The table lists the lattice parameter c and formation energy of 10 crystals of space group C222 that contain germanium. All values were calculated with PBE in the unnamed code.

| crystal | c (Å) | formation energy (eV/atom) |
|---|---|---|
| ZrHfGe2O8 | 5.46 | -2.4214 |
| Ge2CO6 | 5.53 | -1.2199 |
| Zr3GeO8 | 5.59 | -2.9010 |
| AuHgGe8 | 6.03 | 0.2294 |
| Cr2MoGe6 | 6.68 | 0.0385 |
| Ta2NbSi2Ge4 | 6.74 | -0.3259 |
| Ta2NbGe6 | 6.82 | -0.2635 |
| TaNb2Ge6 | 6.82 | -0.3071 |
| Ge2Se6C | 6.97 | 0.2882 |
| Ge2Te6C | 7.60 | 0.4894 |

The highest formation energy in the table belongs to Ge2Te6C, with 0.4894 eV/atom. The lowest belongs to Zr3GeO8, with -2.9010 eV/atom. In most pairs of crystals, the one with the larger lattice parameter c also has the higher formation energy. TaNb2Ge6 does not fit this pattern when set beside AuHgGe8. Its lattice parameter c is larger, 6.82 Å against 6.03 Å. Its formation energy is lower, -0.3071 eV/atom against 0.2294 eV/atom.